### Calculated outward shift of the neighbours, defect formation energy, maximum shift of a host atom and density of states near the Fermi level for a set of point defects in crystals that contain copper

The outward shift of the neighbours, defect formation energy, maximum shift of a host atom and density of states near the Fermi level of 9 point defects in crystals that contain copper were determined by PBE calculations in the unnamed code and are presented below.

```
crystal,crystal structure,defect,mean outward shift of neighbours (Å),defect formation energy (eV),max. shift of a host atom (Å),DOS within 0.4 eV of the Fermi level (states/eV per atom)
TiCuW,P3m1,"Ti-on-W antisite, cell of 27 atoms",0.004,-0.415,0.068,1.149
Ba2YCu3O8,P4/mmm,"O vacancy (site 3 of 3), cell of 27 atoms",0.056,-0.195,0.178,0.398
NiCu2,I4/mmm,"Ni-on-Cu antisite, cell of 27 atoms",-0.009,-0.009,0.012,0.835
Al3NiCu2,P2/m,"Ni vacancy, cell of 23 atoms",-0.038,1.295,0.061,0.220
CuAsS,Pnma,"S vacancy, cell of 23 atoms",0.308,1.726,0.546,0.117
FeCu2GeS4,I-42m,"Ge vacancy, cell of 31 atoms",0.044,1.742,0.110,0.475
Ti3Ta3Cu2Ru4,P-3m1,"Ti vacancy (8-fold site), cell of 35 atoms",0.023,2.382,0.094,0.572
LuCu5,F-43m,"Cu-on-Lu antisite, cell of 24 atoms",-0.077,2.454,0.122,0.437
FeCuIr4Se8,F-43m,"Se vacancy (next to 1 Cu and 3 Ir), cell of 27 atoms",0.151,2.695,0.525,0.509
```

Crystals with a larger maximum shift of a host atom tend to have a larger outward shift of the neighbours. One departure from the trend concerns the Cu-on-Lu antisite in LuCu5 and the Ti-on-W antisite in TiCuW: the maximum shift of a host atom of the Cu-on-Lu antisite in LuCu5 is larger (0.122 Å versus 0.068 Å), yet its outward shift of the neighbours (-0.077 Å) is smaller than that of the Ti-on-W antisite in TiCuW (0.004 Å). The maximum shift of a host atom ranges from 0.012 Å for the Ni-on-Cu antisite in NiCu2 to 0.546 Å for the S vacancy in CuAsS. The defects considered are neutral. Their energies are given for atoms exchanged with the pure elements.